Table of effective hole mass, effective electron mass and band gap for 6 crystals that contain mercury. The calculations were done in Quantum ESPRESSO 7.5 with PBEsol. The mean atomic mass is not a calculated result. It follows directly from the formula.

```
crystal	hole mass (mₑ)	mean atomic mass (u)	electron mass (mₑ)	band gap (eV)
Zn3HgTe4 (Amm2)	0.11	113.4	0.05	0.5
ZnCd2HgS4 (P-4m2)	0.22	77.4	0.09	0.6
Zn3HgTe4 (P3m1)	0.13	113.4	0.05	0.4
Mg3Hg2Se5 (I-4m2)	0.26	86.9	0.09	0.5
Mg3HgSe4 (Pm)	0.35	73.7	0.14	1.1
ZnHgPbS3 (P3m1)	0.42	94.9	0.15	0.7
```

Roughly speaking, band gap follows effective electron mass: a larger effective electron mass mostly goes with a larger band gap. Compare ZnHgPbS3 with Mg3HgSe4: effective electron mass is 0.15 mₑ and 0.14 mₑ, band gap is 0.7 eV and 1.1 eV. So ZnHgPbS3 has the larger effective electron mass but the smaller band gap. The band gap of Mg3HgSe4 is largest in the table at 1.1 eV, while that of Zn3HgTe4 (P3m1) is smallest at 0.4 eV.